### Mean nearest-neighbour distance and formation energy of crystals that contain palladium

The table below lists the mean nearest-neighbour distance and formation energy of 18 crystals that contain palladium, all calculated with SevenNet-l3i5 in SevenNet.

| crystal | structure | mean nearest-neighbour distance (Å) | formation energy (eV/atom) |
|---|---|---|---|
| GdPdRuSi2 | I-4m2 | 2.5743 | −0.88 |
| CePdBi | half-Heusler | 2.9759 | −0.85 |
| Zr3CuPd3Si2 | P-62m | 2.5954 | −0.82 |
| SrPd2As2 | P4/nmm | 2.7308 | −0.79 |
| Ca2MgPdPt | Imm2 | 2.8334 | −0.78 |
| HfPd4Ge | P-6m2 | 2.6481 | −0.62 |
| NiPd2IrSi4 | Pm | 2.3909 | −0.56 |
| Pd3PtSi2Ge2 | Pm | 2.5087 | −0.53 |
| LiGa2Pd | Pm-3m | 2.6949 | −0.49 |
| Pd7Si2Ge2 | P3m1 | 2.5058 | −0.45 |
| LiPd | CsCl type | 2.6000 | −0.43 |
| Co3PdSi8 | Cmmm | 2.3139 | −0.43 |
| CuPd2Ge | Heusler | 2.6516 | −0.35 |
| NiPd3Si8 | Cmmm | 2.4036 | −0.27 |
| Cu3Pd | Cu3Au type | 2.6278 | −0.11 |
| Ag2PdSn | Heusler | 2.8769 | −0.08 |
| AuPd | R-3m | 2.8545 | −0.07 |
| NaAgPdH4 | P4/nmm | 1.8838 | 0.02 |

Among the crystals listed, CePdBi has the largest mean nearest-neighbour distance, at 2.9759 Å, while NaAgPdH4 has the smallest, at 1.8838 Å. In this set of crystals, the formation energy shows no clear dependence on the mean nearest-neighbour distance. For HfPd4Ge the mean nearest-neighbour distance is 2.6481 Å and the formation energy −0.62 eV/atom. For Cu3Pd the values are 2.6278 Å and −0.11 eV/atom, so only the formation energy differs appreciably.